The table covers 13 crystals that contain copper. Each row gives minimum optical phonon frequency, maximum zone-centre phonon frequency without LO shift and volume per atom as calculated with PET-MAD-S 1.6, using UPET.

| crystal | structure | min. optical phonon at Γ (cm⁻¹) | max. phonon at Γ, no LO shift (cm⁻¹) | volume per atom (Å³) |
|---|---|---|---|---|
| InCuPd2 | P-6m2 | 133.27 | 199.89 | 17.85 |
| CuPt | R-3m | 116.01 | 244.40 | 13.60 |
| Cu2PtRh | P4mm | 103.84 | 244.80 | 13.12 |
| CoCuSeO | R3m | 98.80 | 659.68 | 13.94 |
| CuBiN2 | I-42d | 86.32 | 493.52 | 14.49 |
| Cu9Au2Pt | P-3m1 | 69.33 | 223.28 | 12.88 |
| MgCu2GeSe4 | I-42m | 57.72 | 285.07 | 22.70 |
| GaCuTeSe | P3m1 | 46.76 | 277.49 | 24.68 |
| CuAgAuSn | P3m1 | 39.06 | 191.05 | 18.09 |
| In3Cu2 | C2/m | 38.15 | 188.91 | 19.17 |
| CuAu2Sn3 | P-3m1 | 27.29 | 205.66 | 21.48 |
| Cu3SbTe4 | C2/m | 24.37 | 214.40 | 24.00 |
| Cu2S | Pn-3m | -45.13 | 425.92 | 19.88 |

GaCuTeSe has the largest volume per atom in the table, 24.68 Å³, and Cu9Au2Pt the smallest, 12.88 Å³. Crystals with a larger volume per atom mostly have a lower minimum optical phonon frequency, though not without exception.

InCuPd2 and Cu9Au2Pt go against this: InCuPd2 has the larger volume per atom (17.85 Å³ against 12.88 Å³), yet its minimum optical phonon frequency is higher, 133.27 cm⁻¹ against 69.33 cm⁻¹. The volume per atom hardly separates InCuPd2 (17.85 Å³) from CuAgAuSn (18.09 Å³), while the minimum optical phonon frequency does: 133.27 cm⁻¹ for InCuPd2, 39.06 cm⁻¹ for CuAgAuSn. The mean volume per atom is 13.20 Å³ among the crystals that contain platinum (there are 3) and 19.63 Å³ among the others. A negative phonon frequency in this table stands for an imaginary frequency. It indicates that the structure does not remain stable in this form.